The table below lists the Young's modulus, minimum optical phonon frequency and lattice parameter a of 13 crystals with the Heusler structure, all calculated with PET-OMAD-S in UPET.

```
crystal  Young's modulus (GPa)  min. optical phonon at Γ (cm⁻¹)   a (Å)
MgInAg2                     45                            80.40  6.6447
YAlAg2                      47                            90.06  6.7379
LiZnCu2                     63                           130.64  5.7780
Al2AgPd                     78                            91.77  6.1984
ScInAg2                     81                            98.50  6.6759
LuInPd2                     87                            81.74  6.6212
TiZnAg2                     89                           118.21  6.3082
TaGaNi2                     93                           135.69  5.9050
ZrCdAg2                     94                           110.76  6.6544
AlGaNi2                    118                           144.77  5.7336
ScGaNi2                    119                           121.10  5.9599
TaInNi2                    148                           137.52  6.0987
AlRu2Mo                    237                           187.41  6.0540
```

For minimum optical phonon frequency, the extremes are AlRu2Mo (187.41 cm⁻¹), with the highest value, and MgInAg2 (80.40 cm⁻¹), with the lowest value. Crystals with a higher minimum optical phonon frequency tend to have a higher Young's modulus as well, though there are exceptions.

Exceptions exist. Take LiZnCu2: its minimum optical phonon frequency, 130.64 cm⁻¹, is higher than that of LuInPd2, 81.74 cm⁻¹. Yet its Young's modulus, 63 GPa, is lower than that of LuInPd2, 87 GPa. A mean minimum optical phonon frequency of 98.28 cm⁻¹ applies to the 6 crystals that contain silver, against 134.12 cm⁻¹ for all other entries.